### Calculated ionisation energy, minimum direct gap and surface energy for films that contain selenium

The table below lists the ionisation energy, minimum direct gap and surface energy of 8 films that contain selenium, all of which I calculated with PBEsol in VASP 6.6.1.

```
crystal            crystal structure    film  ionisation energy (eV)  minimum direct gap (eV)  surface energy (J/m²)
Ge2SeS(010)                       Cm   9.6 Å                   4.699                    0.760                   0.37
CaSe(001)                  rock salt  11.8 Å                   4.801                    2.052                   0.43
Bi2SeO2(100)                  I4/mmm   3.9 Å                   4.992                    1.512                   0.44
Zn5TeSe3S(010)                  Imm2   4.0 Å                   5.300                    1.944                   0.33
Zn2CdTe2Se(11-20)               P3m1   8.5 Å                   5.379                    1.598                   0.23
GaCuSeS(11-20)                  P3m1   3.9 Å                   5.402                    1.716                   0.22
Cd4Te2SeS(010)                    Cm   6.6 Å                   5.470                    1.470                   0.30
Mg2HgTe2Se(100)                 Imm2   4.5 Å                   5.585                    1.852                   0.26
```

The largest minimum direct gap in the table belongs to CaSe(001) (2.052 eV), the smallest to Ge2SeS(010) (0.760 eV). I find no clear connection between ionisation energy and minimum direct gap among these crystals.